## Calculated values of minimum direct gaps for crystals of four elements

This table holds calculated values, not measured ones: the minimum direct gaps of 9 crystals of four elements, obtained with HSE06@PBE in GPAW. Before these calculations, I relaxed the crystal structures with PBE. The column for mean atomic mass needs no calculation. It follows from the formula of each crystal.

```
crystal,minimum direct gap (eV),mean atomic mass (u)
Ca2SbPO6 (Fm-3m),4.1,33
Li3Ta2NbO9 (P-3m1),4.0,41
NaLiTa2S6 (R3),1.9,58
CsRbMg2F6 (P-6m2),8.6,38
Li2WGeO6 (R-3),4.7,37
Mg4HfSiO8 (C2/m),5.1,31
K4GeCS6 (P-62m),3.0,36
K2Zn3P2Br2 (Ima2),3.0,55
Cs2Pb2I3Cl3 (Pmm2),2.4,117
```

Of all the crystals here, CsRbMg2F6 has the largest minimum direct gap (8.6 eV), while NaLiTa2S6 has the smallest (1.9 eV). On the whole, the mean atomic mass is lower where the minimum direct gap is larger, though not in every case. Compare CsRbMg2F6 with Ca2SbPO6. Although CsRbMg2F6 has the larger minimum direct gap, 8.6 eV against 4.1 eV, its mean atomic mass of 38 u is higher than that of Ca2SbPO6, 33 u.